Crystals of four elements, calculated density of states near the Fermi level, maximum atomic spin moment and degree of spin polarisation near the Fermi level

The density of states near the Fermi level, maximum atomic spin moment and degree of spin polarisation near the Fermi level below were calculated for 8 crystals of four elements with r2SCAN+rVV10, using the unnamed plane-wave code. The geometries come from an earlier relaxation with rVV10. Mean atomic masses are fixed by the formulas and need no calculation.

| crystal | mean atomic mass (u) | DOS within 0.2 eV of the Fermi level (states/eV per atom) | max. spin moment of an atom (μB) | degree of spin polarisation (%) |
|---|---|---|---|---|
| FePtH4O4 (P2/m) | 31.90 | 0.162 | 3.49 | 16 |
| MnFePBr (Pmm2) | 55.42 | 0.723 | 3.16 | 22 |
| Cd2FeBr5Cl (P3m1) | 79.52 | 0.363 | 3.62 | 100 |
| TaReTeSe3 (P3m1) | 121.95 | 0.621 | 0.61 | 26 |
| Mn2SbPSe6 (R3) | 73.64 | 0.290 | 4.05 | 98 |
| TiVP2Te6 (C2) | 92.64 | 0.310 | 2.19 | 3 |
| TiCrCl2O2 (Pmm2) | 33.79 | 0.433 | 2.57 | 100 |
| TiCrBr2O2 (Pmm2) | 48.61 | 0.481 | 2.64 | 100 |

Here density of states near the Fermi level says little about degree of spin polarisation near the Fermi level.